# Density of states near the Fermi level and substitution energy of point defects in crystals that contain germanium

The table below gives density of states near the Fermi level and substitution energy for 10 point defects in crystals that contain germanium, calculated with PBEsol using GPAW 26.7.0.

| crystal | crystal structure | defect | DOS within 0.4 eV of the Fermi level (states/eV per atom) | substitution energy (eV) |
|---|---|---|---|---|
| Si6GeC5 | Pmm2 | Al-doped, cell of 48 atoms | 0.057 | 0.07 |
| Si2Ge3C | Cm | As-doped, cell of 36 atoms | 0.127 | 0.46 |
| Si6Ge5Sn | P3m1 | Co-doped, cell of 36 atoms | 0.172 | 1.49 |
| Si7Ge | R3 | As-doped, −1.5% biaxial strain in the (0001) plane, cell of 32 atoms | 0.196 | 0.15 |
| SiGe2C | P3m1 | P-doped, cell of 36 atoms | 0.200 | 0.10 |
| WSiGe | Cm | Bi-doped, cell of 36 atoms | 0.223 | 3.49 |
| Pt2SiGe | P2_1/m | Ga-doped, cell of 32 atoms | 0.246 | −0.26 |
| GaGeSbTe4 | – | Sn-doped, sheet, cell of 28 atoms | 0.413 | −0.34 |
| Hf6Ni16Ge7 | Fm-3m | As-doped, cell of 29 atoms | 0.565 | 0.07 |
| Hf8Al3Ge | P422 | In-doped, cell of 24 atoms | 0.820 | 0.74 |

In-doped Hf8Al3Ge has the highest density of states near the Fermi level in the table, at 0.820 states/eV per atom. The lowest density of states near the Fermi level belongs to Al-doped Si6GeC5, at 0.057 states/eV per atom. Knowing the substitution energy of a crystal in this table tells you little about its density of states near the Fermi level. The mean density of states near the Fermi level is 0.174 states/eV per atom among the 7 crystals that contain silicon and 0.599 states/eV per atom among the others. Only neutral defects are included, and the energies assume atoms are exchanged with the pure elements.